# Calculated formation energy and band gap of crystals of space group P2/m that contain oxygen

The formation energy and band gap listed here for 13 crystals of space group P2/m that contain oxygen are calculated values (PBE, GPAW 26.7.0). Unlike the other columns, the mean atomic mass is fixed by the formula alone.

```
crystal,mean atomic mass (u),formation energy (eV/atom),band gap (eV)
Mg8ZnCdO10,26.6,-2.35,2.72
Sc4S3O3,32.4,-2.42,0.22
Mg4HfSnO8,37.3,-2.58,3.38
HfTi2GeO8,39.6,-2.73,1.68
Hf2TiVO8,48.6,-2.98,0.00
HfZn4SnO8,49.1,-1.84,1.56
NbRu2WO8,50.6,-1.65,0.00
Cu7AgO4,51.4,-0.34,0.47
HfSn3O8,55.2,-2.09,1.45
Hf2TiTaO8,59.5,-3.09,0.00
Sc4Te3O3,61.1,-1.90,0.00
Ta3NbO8,63.6,-2.56,0.00
Ta2NbWO8,63.9,-2.36,0.00
```

The 3 crystals that contain tin have a mean band gap of 2.13 eV, the others one of 0.51 eV. A larger band gap generally goes with a lower mean atomic mass here, though not in every case. The tendency fails for HfSn3O8 compared with Hf2TiVO8. Its band gap is larger (1.45 eV against 0.00 eV), but its mean atomic mass is higher (55.2 u against 48.6 u).